Using the unnamed code at the LDA level, the density, mean nearest-neighbour distance and band gap were obtained for 11 crystals of space group F-43m. They are listed below. Unlike the other columns, the mean atomic mass comes directly from the formula.

```
crystal     density (g/cm³)  mean atomic mass (u)  mean nearest-neighbour distance (Å)  band gap (eV)
HfTiO4                 3.05                 48.39                               1.8136            4.1
LaHfAlPbO6             9.04                 64.76                               2.0659            3.1
TiNi5                  8.63                 56.89                               2.3878            0.0
LaTiAlPbO6             7.76                 51.70                               2.0486            2.5
ZrNi5                  9.13                 64.11                               2.4323            0.0
BaSrTiSnO6             6.45                 48.75                               2.1216            3.2
HfGeO4                 3.53                 52.52                               1.7562            4.5
LaAlSnPbO6             8.32                 58.78                               2.0616            3.3
MgZnAl4O8              4.20                 23.26                               1.9027            4.7
BaNaTiBiO6             6.65                 51.32                               2.1260            1.0
HfNi5                 11.33                 78.66                               2.4245            0.0
```

On the whole, the density is higher where the mean atomic mass is higher. The tendency does not hold for HfGeO4 and BaSrTiSnO6. Although HfGeO4 has the higher mean atomic mass of the two (52.52 u, 48.75 u), its density of 3.53 g/cm³ is lower than the 6.45 g/cm³ of BaSrTiSnO6.

Density is mass per volume, and here the volume decides it: 24.681 Å³ per atom in HfGeO4 against 12.548 Å³ in BaSrTiSnO6. Hence HfGeO4 is less dense despite its heavier atoms. In the series TiNi5 8.63 g/cm³, ZrNi5 9.13 g/cm³, HfNi5 11.33 g/cm³, only one element changes, going down a group, and the density rises at each step.